Films that contain nitrogen: mean nearest-neighbour distance and surface energy

Scope: 8 films that contain nitrogen. Quantities: mean nearest-neighbour distance and surface energy. All were calculated with PET-OMAD-S in UPET.

```
crystal,crystal structure,film,mean nearest-neighbour distance (Å),surface energy (J/m²)
HfTiN2(010),C2/m,4.6 Å,2.103,3.0
Si3N4(0001),P6_3/m,7.3 Å,1.680,2.8
In4As3N(11-20),R3m,8.1 Å,2.435,0.4
HfMoN2(11-20),P-6m2,5.5 Å,2.104,1.3
Ti2NCl(11-20),P-6m2,6.0 Å,2.119,1.2
Sc3In2N5(100),C2/m,9.2 Å,2.155,2.5
Ta3CN2(010),Amm2,13.8 Å,2.059,3.2
WMoN2(100),Imm2,4.3 Å,2.066,2.3
```

The mean nearest-neighbour distance ranges from 1.680 Å for Si3N4(0001) to 2.435 Å for In4As3N(11-20). In most cases, a larger mean nearest-neighbour distance goes with a lower surface energy.

Compare Sc3In2N5(100) and HfMoN2(11-20). Mean nearest-neighbour distance: 2.155 Å and 2.104 Å. Surface energy: 2.5 J/m² and 1.3 J/m². So Sc3In2N5(100) has the larger mean nearest-neighbour distance but the higher surface energy. The mean nearest-neighbour distance of HfTiN2(010) is 2.103 Å, close to the 2.104 Å of HfMoN2(11-20). The surface energy is not close: 3.0 J/m² for HfTiN2(010), 1.3 J/m² for HfMoN2(11-20).